The values in this table are calculated maximum zone-centre phonon frequency without LO shift, minimum optical phonon frequency and density for 8 crystals that contain niobium, obtained with LDA as implemented in GPAW.

```
crystal                max. phonon at Γ, no LO shift (cm⁻¹)  min. optical phonon at Γ (cm⁻¹)  density (g/cm³)
NbSiC2 (P6_3mc)                                      723.19                             68.6              5.1
TaNbRu2 (Heusler)                                    147.24                            100.3             13.1
TaNbSb2 (Imm2)                                       245.83                            108.2             10.7
NbTe2 (CdI2 type)                                    260.78                            114.4              7.9
NbS (NiAs type)                                      408.21                            158.9              7.0
NbRuSb (half-Heusler)                                236.83                            191.8              9.4
NbMnAlCo (F-43m)                                     341.77                            220.6              7.8
NbSi2 (I4/mmm)                                       332.28                            267.1              5.8
```

The density is highest for TaNbRu2 (13.1 g/cm³) and lowest for NbSiC2 (5.1 g/cm³). Where the maximum zone-centre phonon frequency without LO shift is higher, the density is mostly lower. TaNbSb2 and NbRuSb go against this tendency. The maximum zone-centre phonon frequency without LO shift of TaNbSb2 is higher (245.83 cm⁻¹ against 236.83 cm⁻¹), yet its density is higher: 10.7 g/cm³ against 9.4 g/cm³.